**Density of states near the Fermi level and change in volume per atom of point defects in crystals that contain ruthenium**

Using VASP 6.6.1 with PBEsol, I calculated the density of states near the Fermi level and change in volume per atom of 10 point defects in crystals that contain ruthenium, as listed below.

| crystal | crystal structure | defect | DOS within 0.4 eV of the Fermi level (states/eV per atom) | change in volume (%) |
|---|---|---|---|---|
| RuMo7N8 | P-3m1 | 14.3% Nb | 0.47 | 0.9 |
| IrRuO4 | P-42_1m | Al-doped, cell of 24 atoms | 0.48 | −1.4 |
| LaRu2Si2 | I4/mmm | Ga-doped, cell of 25 atoms | 0.51 | 0.6 |
| LaRu2P2 | I4/mmm | Co-doped, cell of 25 atoms | 0.53 | −0.6 |
| RuRe | P3m1 | 20% Pt | 0.80 | 1.1 |
| IrRu5 | P-6m2 | 2.22% Ag | 0.81 | 0.4 |
| Ru | hcp | 6.25% Ag | 0.92 | 1.4 |
| Rh3Ru7 | P-6m2 | 16.7% Pt | 0.99 | 0.6 |
| PtRu3 | Pmm2 | 25% Zn | 1.00 | −0.6 |
| Ru2P | antifluorite | Ni-doped, cell of 24 atoms | 1.06 | −0.9 |

Of all the crystals in the table, Ru with 6.25% Ag came out with the largest change in volume per atom, 1.4 %, while Al-doped IrRuO4 came out with the smallest change in volume per atom, −1.4 %. I could not see any clear link between the density of states near the Fermi level and the change in volume per atom in these results. Rh3Ru7 with 16.7% Pt and PtRu3 with 25% Zn had nearly the same density of states near the Fermi level (0.99 states/eV per atom and 1.00 states/eV per atom) but clearly different change in volume per atom: 0.6 % against −0.6 %.